Band gaps of crystals that contain magnesium

For 8 crystals that contain magnesium, band gaps were calculated with revTPSS, using VASP. The results are collected below. Before these calculations, the structures were relaxed with r2SCAN. The mean atomic mass needs no calculation, since it follows from each formula.

| crystal | structure | mean atomic mass (u) | band gap (eV) |
|---|---|---|---|
| Mg5HgO6 | P4/mmm | 34.84 | 0.000 |
| Mg2SiGeO6 | Cc | 24.53 | 3.572 |
| Mg2Zn3O5 | Imm2 | 32.47 | 1.550 |
| Mg3SiS | Imma | 26.61 | 0.000 |
| Mg5CdO6 | P4/mmm | 27.49 | 1.434 |
| Mg5ZnO6 | P4/mmm | 23.57 | 2.888 |
| Mg3CdO4 | Pm-3m | 31.17 | 1.111 |
| MgAg2GeSe4 | Ama2 | 78.57 | 0.000 |

In general, the band gap decreases as the mean atomic mass increases, though not in every case. The trend does not always hold. Mg2Zn3O5 has a higher mean atomic mass than Mg3SiS (32.47 u against 26.61 u), yet its band gap is larger: 1.550 eV compared with 0.000 eV. The values Mg5ZnO6 2.888 eV, Mg5CdO6 1.434 eV, Mg5HgO6 0.000 eV show the band gap falling at each step down the group.